The 11 crystals of space group P-42m that contain nitrogen in the following table are characterised by their density, lattice parameter a and formation energy, each value being the result of a calculation with PET-MAD-S 1.6 in UPET.

| crystal | density (g/cm³) | a (Å) | formation energy (eV/atom) |
|---|---|---|---|
| In4As2PN | 5.66 | 5.7553 | −0.197 |
| In4AsPN2 | 5.94 | 5.4734 | −0.076 |
| Y2TiAlN4 | 4.46 | 4.8496 | −1.558 |
| AlGa2SbN4 | 5.66 | 4.6781 | −0.282 |
| YGa6InN8 | 6.03 | 4.6566 | −0.637 |
| YAl2GaN4 | 4.49 | 4.6033 | −1.232 |
| Al2GaInN4 | 5.17 | 4.5509 | −0.962 |
| AlGa6InN8 | 5.95 | 4.5453 | −0.702 |
| Al5Ga2InN8 | 4.63 | 4.4800 | −1.181 |
| ScAl5Ga2N8 | 4.02 | 4.4578 | −1.394 |
| Al5Ga2AsN8 | 4.31 | 4.4568 | −0.989 |

The density and the formation energy tend to go together: where the density is higher, the formation energy is mostly higher as well. The tendency does not hold everywhere. Compared with In4As2PN, AlGa6InN8 has the higher density (5.95 g/cm³ against 5.66 g/cm³) but a formation energy that is lower, −0.702 eV/atom against −0.197 eV/atom. YGa6InN8 and In4AsPN2 form another such case. The density of YGa6InN8 (6.03 g/cm³) is higher than that of In4AsPN2 (5.94 g/cm³), and still the formation energy of YGa6InN8 is lower, at −0.637 eV/atom compared with −0.076 eV/atom.

Whether all of these crystals can be made is not something these calculations can tell, and several of them are known only on paper.